The following table brings together 6 films with (10-10) faces, with band gap, surface energy and mean nearest-neighbour distance for each, as calculated with PBE+D3 in the program SIESTA 5.4.2.

```
crystal,crystal structure,film,band gap (eV),surface energy (J/m²),mean nearest-neighbour distance (Å)
ZnTe(10-10),wurtzite,11.3 Å,1.866,0.412,2.63
CuI(10-10),wurtzite,3.7 Å,2.281,0.310,2.57
InN(10-10),wurtzite,6.1 Å,0.784,1.340,2.11
Sn3N4(10-10),P6_3/m,7.6 Å,0.000,1.261,2.06
ZnO(10-10),wurtzite,11.2 Å,1.106,1.365,1.95
InCuO2(10-10),R-3m,4.8 Å,0.000,1.618,1.90
```

In most cases, the crystals with the larger mean nearest-neighbour distance turn out to be the ones with the lower surface energy. ZnTe(10-10) and CuI(10-10) go against the tendency: ZnTe(10-10) has the larger mean nearest-neighbour distance of the two (2.63 Å against 2.57 Å), while its surface energy is higher (0.412 J/m² against 0.310 J/m²). At one end of the range stands ZnTe(10-10), whose mean nearest-neighbour distance of 2.63 Å is the largest here. At the other end is InCuO2(10-10), with 1.90 Å.